Tabulated maximum atomic spin moment and gap between filled and empty levels of point defects in crystals that contain oxygen

This memo reports the maximum atomic spin moment and gap between filled and empty levels of 12 point defects in crystals that contain oxygen. All values were calculated with r2SCAN+D3(BJ)-ATM using the unnamed plane-wave code. Prior to these calculations, all structures were relaxed with r2SCAN.

| crystal | crystal structure | defect | max. spin moment of an atom (μB) | gap between filled and empty levels (eV) |
|---|---|---|---|---|
| LuVO4 | I4_1/a | Sn-doped, cell of 24 atoms | 0.1 | 0.00 |
| YAlO3 | R32 | Sn-doped, cell of 40 atoms | 0.1 | 0.61 |
| Y2Zr2O7 | Fd-3m | Y vacancy, cell of 43 atoms | 0.2 | 0.00 |
| NaNO3 | R-3c | N interstitial, cell of 31 atoms | 0.2 | 1.33 |
| Mg2Zn3O5 | Imm2 | Ag-doped, cell of 30 atoms | 0.3 | 0.30 |
| MgZnO2 | Cm | Zn vacancy (site 1 of 4), cell of 31 atoms | 0.5 | 0.19 |
| KPd2O3 | R-3m | Ba-doped, cell of 48 atoms | 0.5 | 0.00 |
| Sc2AlGaO6 | Cm | N-doped, cell of 40 atoms | 0.5 | 1.21 |
| Mg4HfTiO8 | C2/m | Ti-on-Mg antisite (4-fold site), cell of 28 atoms | 0.6 | 0.00 |
| La2Ti2O7 | Cmc2_1 | V-doped, cell of 44 atoms | 0.7 | 1.15 |
| Al3GaO6 | Cm | Al vacancy (site 2 of 3), cell of 29 atoms | 0.7 | 0.56 |
| ZrHf2TiO8 | I-4 | Ti vacancy, cell of 47 atoms | 0.8 | 0.84 |

Comparing gap between filled and empty levels with maximum atomic spin moment across the table does not reveal a consistent trend. Separating the 3 crystals that contain magnesium from the rest gives mean gaps between filled and empty levels of 0.16 eV and 0.63 eV, respectively.